For 8 films with (001) faces that contain oxygen, the electron affinity and ionisation energy were calculated with r2SCAN+D3(BJ) using the unnamed plane-wave code, and the values are given below.

| crystal | crystal structure | film | electron affinity (eV) | ionisation energy (eV) |
|---|---|---|---|---|
| SiO2(001) | rutile | 4.0 Å | 4.4 | 7.2 |
| Ag2SeO4(001) | Fddd | 12.5 Å | 5.4 | 6.5 |
| HfO2(001) | P2_1/c | 5.2 Å | 2.6 | 7.4 |
| Na2Be2O3(001) | P2_1/c | 7.4 Å | 1.2 | 4.9 |
| Ag2CO3(001) | P2_1/m | 9.8 Å | 5.1 | 6.4 |
| CO2(001) | P4_12_12 | 8.5 Å | 3.1 | 9.4 |
| LaSbO4(001) | Pbcn | 7.7 Å | 3.7 | 6.5 |
| SnO2(001) | rutile | 9.7 Å | 5.6 | 6.8 |

In this set, the electron affinity and the ionisation energy appear to be unrelated. For SnO2(001) an electron affinity of 5.6 eV was obtained, the largest in the set, and for Na2Be2O3(001) one of 1.2 eV, the smallest.